The table below lists the minimum direct gap, ionisation energy and electron affinity of 17 films that contain oxygen. All values were calculated with HSE03 in the unnamed plane-wave code. Before these calculations, the crystal structures were relaxed with PBEsol, which is another method.

```
crystal	crystal structure	film	minimum direct gap (eV)	ionisation energy (eV)	electron affinity (eV)
MgCdO2(10-10)	R-3m	3.6 Å	1.45	5.5	4.053
ZnCdO2(11-20)	P3m1	10.1 Å	1.83	6.5	4.618
ZrSeO(001)	P2_13	11.6 Å	2.24	4.9	2.737
TiO2(110)	P4_2/mnm	9.7 Å	2.64	8.4	5.719
SnO2(010)	Pbca	14.5 Å	2.88	9.2	6.398
NbVO5(010)	Cm	9.2 Å	3.05	7.6	4.708
ScInO3(11-20)	R3c	8.1 Å	3.23	7.4	4.125
SiGeO4(010)	Cmmm	9.2 Å	3.60	8.6	4.990
KLaTi2O6(100)	I-42m	10.9 Å	3.67	7.0	3.353
AlBiO3(11-20)	R-3	5.0 Å	3.82	6.7	2.898
YNbO4(100)	P2_1	10.2 Å	3.92	7.7	3.786
ScZnGaO4(11-20)	R3m	6.5 Å	4.16	7.0	2.937
Y2Hf2O7(010)	C2/m	4.7 Å	4.27	5.9	1.681
HfO2(100)	P4_2/nmc	7.1 Å	5.15	6.6	1.532
Sc2TiSiO7(010)	Cm	8.7 Å	5.44	7.3	1.871
ZrTiO4(100)	Pmn2_1	5.8 Å	5.53	8.5	2.950
Y2Si2O7(110)	C2/m	10.7 Å	5.57	7.3	1.677
```

Looking at the minimum direct gap, the two ends of the range are Y2Si2O7(110) with 5.57 eV and MgCdO2(10-10) with 1.45 eV. In most cases, a crystal with a larger minimum direct gap has a smaller electron affinity. An exception is SiGeO4(010): its minimum direct gap is larger than that of ZrSeO(001) (3.60 eV against 2.24 eV), yet its electron affinity is larger (4.990 eV against 2.737 eV).